Ionisation energy and minimum direct gap of films with (110) faces

This table holds ionisation energy and minimum direct gap for 12 films with (110) faces. The calculations used PBEsol as implemented in SIESTA 5.4.2. Geometries were taken from an earlier relaxation with r2SCAN.

| crystal | crystal structure | film | ionisation energy (eV) | minimum direct gap (eV) |
|---|---|---|---|---|
| LaSO(110) | Cmce | 13.4 Å | 3.357 | 1.82 |
| Ge(110) | Ia-3 | 7.4 Å, H-capped | 4.359 | 0.69 |
| Si(110) | Ia-3 | 9.3 Å, H-capped | 4.524 | 0.58 |
| AlGa2As3(110) | Cmc2_1 | 11.8 Å | 5.056 | 1.51 |
| HgCdTe2(110) | Pmc2_1 | 11.9 Å | 5.099 | 0.95 |
| SiC(110) | zinc blende | 6.2 Å, H-capped | 5.159 | 2.39 |
| Cs2PtH3F3(110) | Fmm2 | 6.2 Å | 5.160 | 2.61 |
| AlAs(110) | zinc blende | 8.0 Å | 5.325 | 1.68 |
| InAgSe2(110) | I-42d | 13.1 Å | 5.515 | 0.89 |
| AlN(110) | zinc blende | 15.5 Å | 5.647 | 2.80 |
| K2NaAlF6(110) | Fm-3m | 11.5 Å | 7.330 | 5.80 |
| ZrSiO4(110) | I4_1/amd | 4.7 Å | 7.706 | 3.87 |

Crystals with a higher ionisation energy mostly have a larger minimum direct gap as well. InAgSe2(110) is an exception. Its ionisation energy is higher than that of LaSO(110) (5.515 eV against 3.357 eV), but its minimum direct gap is smaller (0.89 eV against 1.82 eV). Across the table, the minimum direct gap ranges from 0.58 eV for Si(110) to 5.80 eV for K2NaAlF6(110).